### On the electron affinity and band gap of films with (11-20) faces

In this table you will find 10 films with (11-20) faces. I computed their electron affinity and band gap with vdW-DF2, running SIESTA 5.4.2. Before these calculations, the structures had been relaxed with another method, namely PBE.

\begin{tabular}{lrrrr}
\hline
crystal & crystal structure & film & electron affinity (eV) & band gap (eV) \\
\hline
Na3ICl2(11-20) & P-3m1 & 8.5 Å & 2.49 & 3.2 \\
MgSnN2(11-20) & P3m1 & 6.9 Å & 4.89 & 0.5 \\
MnCdTe2(11-20) & R3m & 9.2 Å & 4.38 & 0.4 \\
ZnGeSeC(11-20) & R3m & 3.5 Å & 3.74 & 1.6 \\
Ga2SbAs(11-20) & P3m1 & 6.3 Å & 4.57 & 0.5 \\
K2HCl(11-20) & R-3m & 6.4 Å & 0.92 & 3.0 \\
ZnGeN2(11-20) & R3m & 9.7 Å & 5.39 & 0.3 \\
KCaCO3F(11-20) & P-6m2 & 5.2 Å & 1.87 & 3.9 \\
Al5As3P2(11-20) & R3m & 8.0 Å & 4.07 & 1.5 \\
LiNbO3(11-20) & R3c & 10.4 Å & 3.96 & 3.0 \\
\hline
\end{tabular}

Of the crystals in the table, KCaCO3F(11-20) has the largest band gap (3.9 eV) and ZnGeN2(11-20) the smallest (0.3 eV). If I compare two crystals from the table, the one with the larger band gap more often than not has the smaller electron affinity. Compare Na3ICl2(11-20) and K2HCl(11-20). The band gap is 3.2 eV for Na3ICl2(11-20) and 3.0 eV for K2HCl(11-20), the electron affinity 2.49 eV and 0.92 eV. Here the crystal with the larger band gap has the larger electron affinity, contrary to the trend.